Formation energy and mean nearest-neighbour distance of crystals of space group P4/mmm that contain mercury

The table below lists the formation energy and mean nearest-neighbour distance of 6 crystals of space group P4/mmm that contain mercury. All values were calculated with rev-vdW-DF2 in VASP.

```
crystal    formation energy (eV/atom)  mean nearest-neighbour distance (Å)
Li2MgHgF6                     -2.3868                                 2.16
NiHg2                          0.0751                                 2.68
Hg3SnS4                       -0.2309                                 2.76
Hg2Pd                         -0.1150                                 2.81
Hg2Pt                         -0.0148                                 2.82
AuHg2                          0.1065                                 2.91
```

The largest mean nearest-neighbour distance in the table is found for AuHg2 (2.91 Å), and the smallest mean nearest-neighbour distance for Li2MgHgF6 (2.16 Å). In general, the mean nearest-neighbour distance tends to be larger where the formation energy is higher. This is a tendency, not a strict rule. Not all crystals follow the trend, as NiHg2 and Hg2Pd show. The formation energy is higher for NiHg2 (0.0751 eV/atom versus -0.1150 eV/atom), but the mean nearest-neighbour distance of NiHg2, 2.68 Å, is smaller than that of Hg2Pd, 2.81 Å.